### Point defects in crystals that contain silver and their calculated maximum shift of a host atom and outward shift of the neighbours

The maximum shift of a host atom and outward shift of the neighbours given below for 14 point defects in crystals that contain silver come from calculations with PBE in the unnamed code.

```
crystal,crystal structure,defect,max. shift of a host atom (Å),mean outward shift of neighbours (Å)
Ga4FeAgSe8,C2,"Se vacancy (site 2 of 4), cell of 27 atoms",0.710,0.69
AlAgTe2,R-3m,"Te vacancy, cell of 51 atoms",0.300,0.19
TaAgS3,Cmcm,"Ag-on-Ta antisite, cell of 30 atoms",0.356,0.17
LaAgO2,P6_3/mmc,"La-on-Ag antisite, cell of 32 atoms",0.232,0.12
NiAgO2,R-3m,"Ag vacancy, cell of 27 atoms",0.087,0.09
Ag2O3,Fdd2,"O vacancy (3-fold site), cell of 29 atoms",0.764,0.08
In2Ag,I4/mcm,"In-on-Ag antisite, cell of 24 atoms",0.093,0.08
Li2In2Ag,R3m,"Li-on-Ag antisite, cell of 35 atoms",0.200,0.02
Ta2Ag,Cmmm,"Ta-on-Ag antisite, cell of 36 atoms",0.105,-0.01
BaAg2As2,I4/mmm,"Ag-on-As antisite, cell of 25 atoms",0.095,-0.02
Ag2F,CdI2 type,"F vacancy, cell of 26 atoms",0.064,-0.02
Ag,fcc,"Ag vacancy, cell of 26 atoms",0.032,-0.03
LiAg,P3m1,"Ag vacancy (site 1 of 2), cell of 35 atoms",0.052,-0.03
Ag2O,CdI2 type,"O vacancy, cell of 26 atoms",0.128,-0.13
```

Across the table, the maximum shift of a host atom ranges from 0.032 Å for the Ag vacancy in Ag to 0.764 Å for the O vacancy in Ag2O3. There is a general tendency for the maximum shift of a host atom to be larger where the outward shift of the neighbours is larger. The Ag vacancy in NiAgO2 and the O vacancy in Ag2O run against this tendency. Although the outward shift of the neighbours of the Ag vacancy in NiAgO2 is larger, 0.09 Å as against −0.13 Å, its maximum shift of a host atom (0.087 Å) is smaller than that of the O vacancy in Ag2O (0.128 Å).